My calculations with LDA in GPAW 26.7.0 gave the minimum direct gaps of the 10 crystals that contain nitrogen shown in the table. The crystal structures used here had already been relaxed with r2SCAN. The mean atomic mass in the table is not a result of my calculations. It follows directly from the formula of each crystal.

```
crystal     structure  mean atomic mass (u)  minimum direct gap (eV)
Si3N4            P31c                  20.0                    4.626
Sn3N4            P31c                  58.9                    0.282
Sc3Al2InN6         C2                  32.3                    1.647
Ga5InN6            Cm                  45.6                    1.341
Hf2N2O          P-3m1                  80.2                    2.023
MgZn3C4N8        R-3m                  23.8                    2.453
GaAlN2         Pca2_1                  31.2                    3.138
GaInN2            R3m                  53.1                    0.280
Y6ScGaN8         P2/m                  47.5                    0.271
Ge3N4            P31c                  39.1                    2.329
```

I found the largest minimum direct gap for Si3N4, at 4.626 eV, while the smallest belongs to Y6ScGaN8, at 0.271 eV. When I compared the minimum direct gap with the mean atomic mass, a larger minimum direct gap was most of the time linked to a lower mean atomic mass. For Hf2N2O and Y6ScGaN8, the relation is reversed. The minimum direct gap of Hf2N2O is larger (2.023 eV against 0.271 eV), but its mean atomic mass is higher (80.2 u against 47.5 u). For Si3N4 4.626 eV, Ge3N4 2.329 eV, Sn3N4 0.282 eV, where only one element changes down a group, I found that the minimum direct gap goes down with each step.

I should point out that these calculations cannot tell whether every one of these crystals can be made. Some of them exist only on paper.